**Computed ionisation energy, electron affinity and minimum direct gap of films that contain arsenic**

We compute the ionisation energy, electron affinity and minimum direct gap of 15 films that contain arsenic with LDA, using SIESTA, and collect the results in the table. A relaxation with r2SCAN precedes these calculations and fixes the structures.

| crystal | crystal structure | film | ionisation energy (eV) | electron affinity (eV) | minimum direct gap (eV) |
|---|---|---|---|---|---|
| KNa2AsO4(100) | I-42m | 8.6 Å | 6.235 | 3.13 | 3.1 |
| Al5SbAs3P(11-20) | R3m | 4.0 Å | 5.649 | 3.70 | 2.0 |
| Ga2In3As3P2(11-20) | R3m | 4.1 Å | 5.419 | 3.73 | 1.9 |
| In2AsP(11-20) | R3m | 4.2 Å | 5.415 | 3.70 | 1.9 |
| Ga2In3As5(11-20) | R3m | 4.2 Å | 5.323 | 3.72 | 1.8 |
| GaAlAs2(11-20) | R3m | 8.0 Å | 5.275 | 4.17 | 1.5 |
| AlGaSbAs(11-20) | P3m1 | 8.4 Å | 5.125 | 4.03 | 1.5 |
| CuSiAsS(11-20) | R3m | 3.8 Å | 5.546 | 4.21 | 1.4 |
| In2SbAs(11-20) | P3m1 | 6.7 Å | 5.124 | 4.39 | 1.1 |
| GaIn2AsP2(010) | Cc | 12.3 Å | 5.199 | 4.14 | 1.1 |
| AlGa2SbAs2(11-20) | P3m1 | 10.3 Å | 4.958 | 4.29 | 1.0 |
| Al2Ga3Sb4As(100) | Imm2 | 4.3 Å | 5.023 | 4.17 | 0.9 |
| Al3Ga2As5(11-20) | R3m | 6.0 Å | 5.361 | 5.00 | 0.5 |
| BaCd2As2(10-11) | P-3m1 | 10.4 Å | 4.503 | 4.13 | 0.4 |
| CuAsS(100) | Pnma | 11.3 Å | 4.610 | 4.37 | 0.3 |

Al3Ga2As5(11-20) shows the largest electron affinity in the table (5.00 eV), while KNa2AsO4(100) shows the smallest (3.13 eV). Crystals with a larger minimum direct gap mostly have a smaller electron affinity. In2SbAs(11-20) and BaCd2As2(10-11) run against this tendency: In2SbAs(11-20) has the larger minimum direct gap of the two (1.1 eV against 0.4 eV), yet its electron affinity, 4.39 eV, is larger than that of BaCd2As2(10-11), 4.13 eV.